Crystals of two elements compared by density, mean nearest-neighbour distance and minimum direct gap

The values of density, mean nearest-neighbour distance and minimum direct gap in this table are calculated, not measured. They come from r2SCAN runs in VASP for 9 crystals of two elements. The mean atomic mass is not a calculated result. It follows from the formula.

```
crystal            density (g/cm³)  mean atomic mass (u)  mean nearest-neighbour distance (Å)  minimum direct gap (eV)
NaN3 (C2/m)                   1.96                  16.3                               1.4932                     4.90
Li2O (Pn-3m)                  1.39                  10.0                               1.7953                     3.78
TiO2 (P4_12_12)               1.82                  26.6                               1.8097                     3.77
TiS2 (P4_2/nmc)               3.39                  37.3                               2.4040                     0.36
ZnS (NiAs type)               4.93                  48.7                               2.5412                     2.38
MoSi2 (P6_422)                6.32                  50.7                               2.5559                     0.69
Tl3Ru (P4_2/mnm)             12.13                 178.6                               2.7371                     0.43
LiI (zinc blende)             3.37                  66.9                               2.7764                     5.05
RbSb2 (C2/m)                  4.39                 109.7                               3.1768                     0.92
```

The minimum direct gap ranges from 0.36 eV for TiS2 to 5.05 eV for LiI. In this table, the density tends to be lower where the minimum direct gap is larger. Compare ZnS with TiS2. The minimum direct gap of ZnS is larger, at 2.38 eV versus 0.36 eV. Its density, at 4.93 g/cm³ versus 3.39 g/cm³, is higher all the same. LiI and Li2O form a further exception. LiI has the larger minimum direct gap, 5.05 eV against 3.78 eV, yet its density is higher, 3.37 g/cm³ against 1.39 g/cm³.